Formation energy, mean nearest-neighbour distance and band gap across crystals of space group Pm that contain arsenic

Values for formation energy, mean nearest-neighbour distance and band gap of 8 crystals of space group Pm that contain arsenic come from LDA calculations run in CP2K. The mean atomic mass is not a computed result, it follows from the formula.

| crystal | formation energy (eV/atom) | mean nearest-neighbour distance (Å) | band gap (eV) | mean atomic mass (u) |
|---|---|---|---|---|
| GaInAsP | -0.27 | 2.429 | 0.22 | 72.6 |
| AlGa2InBi2As2 | -0.12 | 2.533 | 0.00 | 106.1 |
| Al2GaAsN4 | -0.81 | 1.896 | 0.27 | 31.8 |
| SbAs3 | 0.03 | 2.567 | 0.00 | 86.6 |
| Ga2In2Sb3As | -0.14 | 2.581 | 0.00 | 101.2 |
| Al4As3P | -0.25 | 2.404 | 0.19 | 45.5 |
| Al8As3P5 | -0.57 | 2.366 | 1.64 | 37.2 |
| ScAlGaInAs4 | -0.42 | 2.486 | 0.61 | 69.5 |

Mean band gap: 0.68 eV for the 3 crystals that contain phosphorus, 0.18 eV for the others. Where the band gap is larger, the formation energy is mostly lower. One exception is Al8As3P5. Its band gap is larger than that of Al2GaAsN4 (1.64 eV vs 0.27 eV), but its formation energy is higher (-0.57 eV/atom vs -0.81 eV/atom).

Calculations like these don't show whether all of these crystals can be made, and some exist only on paper.